Crystals that contain oxygen: density of states near the Fermi level and density

The density of states near the Fermi level and density tabulated here were calculated for 9 crystals that contain oxygen. The calculations used PBE+U and were run in VASP. Unlike the other columns, the mean atomic mass is taken from the formula rather than from the calculations.

```
crystal	mean atomic mass (u)	DOS within 0.2 eV of the Fermi level (states/eV per atom)	density (g/cm³)
NbO2 (P4_2/mnm)	41.63	0.54	5.64
BaTaO3 (cubic perovskite)	73.26	0.24	8.70
CaCuTeO (Pmmm)	61.81	0.47	4.46
TiWO4 (Cmmm)	49.28	0.65	7.26
CoPtO2 (R-3m)	71.50	0.15	11.32
Ca2TiTaO6 (P4/mmm)	40.50	0.22	5.34
Ti4TeO3 (P-6m2)	45.88	0.99	5.92
TiTaPb2O6 (P4/mmm)	73.92	0.33	9.31
BaMoO3 (cubic perovskite)	56.26	0.40	6.89
```

The density ranges from 4.46 g/cm³ for CaCuTeO up to 11.32 g/cm³ for CoPtO2. Taken as a whole, the table suggests that a higher density usually accompanies a higher mean atomic mass. An exception is CaCuTeO compared with Ti4TeO3: although the mean atomic mass of CaCuTeO is higher (61.81 u against 45.88 u), its density is lower (4.46 g/cm³ against 5.92 g/cm³). Despite its heavier atoms, CaCuTeO is less dense than Ti4TeO3, since its volume per atom of 23.01 Å³ exceeds the 12.86 Å³ of Ti4TeO3 by enough to outweigh the difference in mass.